Band gap and effective hole mass of crystals of space group P2_1/c

This table records the calculated band gap and effective hole mass for 12 crystals of space group P2_1/c. All calculations were done with PBEsol in GPAW.

```json
[
  {"crystal": "YCuSe2", "band gap (eV)": 0.83, "hole mass (mₑ)": 0.29},
  {"crystal": "LuScAl2Se6", "band gap (eV)": 0.40, "hole mass (mₑ)": 0.31},
  {"crystal": "LuScAl2S6", "band gap (eV)": 0.79, "hole mass (mₑ)": 0.56},
  {"crystal": "SrSnO2", "band gap (eV)": 1.53, "hole mass (mₑ)": 0.60},
  {"crystal": "NaBS2", "band gap (eV)": 2.01, "hole mass (mₑ)": 0.73},
  {"crystal": "Au2BiS3", "band gap (eV)": 0.64, "hole mass (mₑ)": 0.77},
  {"crystal": "KAuO2", "band gap (eV)": 0.88, "hole mass (mₑ)": 1.40},
  {"crystal": "Cd2SiGeO6", "band gap (eV)": 1.85, "hole mass (mₑ)": 1.54},
  {"crystal": "CO2", "band gap (eV)": 6.22, "hole mass (mₑ)": 1.72},
  {"crystal": "Pb2O3", "band gap (eV)": 1.12, "hole mass (mₑ)": 2.36},
  {"crystal": "SrMgO4", "band gap (eV)": 2.71, "hole mass (mₑ)": 2.53},
  {"crystal": "YNbO4", "band gap (eV)": 2.17, "hole mass (mₑ)": 4.35}
]
```

On the whole, the effective hole mass was larger where the band gap was larger, although the tendency was not strict. The tendency did not hold for NaBS2 and Pb2O3. Although the band gap of NaBS2 was larger (2.01 eV, compared with 1.12 eV), its effective hole mass came out smaller (0.73 mₑ, compared with 2.36 mₑ). The 7 crystals that contain oxygen had a mean band gap of 2.35 eV, against 0.93 eV for the remaining crystals.

Band gaps from PBEsol tend to be smaller than those found by measurement.